### Volume per atom and density, computed for crystals that contain cadmium

We calculated volume per atom and density for 9 crystals that contain cadmium with PBE, using VASP, and put the results in the table below. The mean atomic mass is fixed by the formula alone and isn't an output of the calculations.

```
crystal,structure,volume per atom (Å³),density (g/cm³),mean atomic mass (u)
Mg2CdS3,P4/mmm,21.6,3.297,43
BeCd2S3,P6mm,28.8,3.171,55
Be3CdSe4,I4/mmm,17.5,5.398,57
Mg3CdSe4,Pm-3m,21.9,4.750,63
MgCd5Se6,P4/mmm,23.3,6.305,88
GaCd,CsCl type,21.8,6.933,91
GaCd,zinc blende,30.7,4.932,91
Cd3Fe,Cu3Au type,18.8,8.675,98
Zn2CdTe3,P6_3mc,31.8,5.455,104
```

Cd3Fe has the highest density here, 8.675 g/cm³. At the other end is BeCd2S3, with 3.171 g/cm³. Roughly speaking, crystals with a higher mean atomic mass tend to have a higher density too. It doesn't hold for Zn2CdTe3 compared with GaCd (CsCl type). Its mean atomic mass is higher (104 u against 91 u), yet its density, at 5.455 g/cm³, is lower than that of GaCd (CsCl type), at 6.933 g/cm³. Compare the volumes per atom: 31.8 Å³ for Zn2CdTe3 and 21.8 Å³ for GaCd (CsCl type). That difference is the whole reason Zn2CdTe3 comes out less dense, even though its atoms weigh more.